Here we give the formation energy, volume per atom and maximum zone-centre phonon frequency without LO shift for 13 crystals of space group P3m1. These are calculated values, obtained with SevenNet-l3i5 in SevenNet 0.13.0. Mean atomic masses were not computed in this study but derived from the formulas.

```
crystal      formation energy (eV/atom)  volume per atom (Å³)  mean atomic mass (u)  max. phonon at Γ, no LO shift (cm⁻¹)
ZnHgTeSe                          -0.36                30.068                   118                                   180
Mn4Hg2TeSe5                       -0.30                28.504                    95                                   184
CoHgAsBr                          -0.04                23.706                   104                                   272
Al2InSb2As                        -0.22                30.124                    81                                   330
AlGa2As3                          -0.40                23.777                    65                                   338
ZnCd2CuO4                         -0.91                14.443                    52                                   517
CsRbGeF6                          -2.80                18.896                    45                                   552
Mg3Zn2CdO6                        -1.94                13.041                    34                                   587
LuYSc2O6                          -3.47                12.332                    45                                   588
ZrTi2Mo3N6                        -0.92                10.468                    47                                   603
Y2Sc3BN6                          -1.16                11.611                    34                                   657
GaAs3N4                            0.32                15.472                    44                                   667
SiSnPbC                            0.60                22.675                    92                                   874
```

Crystals with a larger volume per atom tend to have a lower maximum zone-centre phonon frequency without LO shift, though not without exceptions. The rule does not hold for every pair. Although SiSnPbC has the larger volume per atom (22.675 Å³, compared with 13.041 Å³ for Mg3Zn2CdO6), its maximum zone-centre phonon frequency without LO shift of 874 cm⁻¹ is higher than the 587 cm⁻¹ of Mg3Zn2CdO6. Mean maximum zone-centre phonon frequency without LO shift: 212 cm⁻¹ for the 3 crystals that contain mercury, 571 cm⁻¹ for all others.